## Results for point defects in crystals that contain cobalt: maximum atomic spin moment, distance to the site's neighbours, change in volume per atom and density of states near the Fermi level

This table gives computed maximum atomic spin moment, distance to the site's neighbours, change in volume per atom and density of states near the Fermi level for 12 point defects in crystals that contain cobalt. The calculations used r2SCAN+rVV10 as implemented in the unnamed code.

| crystal | crystal structure | defect | max. spin moment of an atom (μB) | mean distance to neighbours (Å) | change in volume (%) | DOS within 0.4 eV of the Fermi level (states/eV per atom) |
|---|---|---|---|---|---|---|
| CoRh | R-3m | Au-doped, cell of 32 atoms | 2.19 | 2.6568 | 0.956 | 0.96 |
| Co3Si | P6_3/mmc | Ga-doped, cell of 24 atoms | 1.43 | 2.4895 | 5.375 | 0.92 |
| Co | fcc | 3.7% Hf | 1.97 | 2.5746 | 3.041 | 0.76 |
| Co2B | I4/mcm | P-doped, cell of 24 atoms | 1.46 | 2.1974 | 2.792 | 0.70 |
| MnCo2Sn | Heusler | Ga-doped, cell of 32 atoms | 3.48 | 2.4942 | -1.545 | 0.58 |
| BaCo2Ge2 | I4/mmm | 25% Zn | 1.32 | 2.4870 | 5.058 | 0.58 |
| Co3CuN | Pm-3m | B-doped, cell of 40 atoms | 1.66 | 1.8789 | 0.820 | 0.53 |
| FeCo2Si | Heusler | Zn-doped, cell of 32 atoms | 3.15 | 2.4750 | 1.222 | 0.41 |
| FeCo2Ge | Heusler | Sb-doped, cell of 32 atoms | 3.17 | 2.5340 | 2.148 | 0.33 |
| MnCo2Si | Heusler | Sb-doped, cell of 32 atoms | 3.25 | 2.5067 | 2.736 | 0.29 |
| CoPtO2 | R-3m | 14.3% Ni | 1.44 | 1.9511 | 0.620 | 0.24 |
| NbAlCo2 | Heusler | Ge-doped, cell of 32 atoms | 1.24 | 2.5653 | 0.034 | 0.20 |

We find no clear trend between the distance to the site's neighbours and the maximum atomic spin moment. The distance to the site's neighbours reaches its maximum of 2.6568 Å for Au-doped CoRh. Its minimum, 1.8789 Å, belongs to B-doped Co3CuN.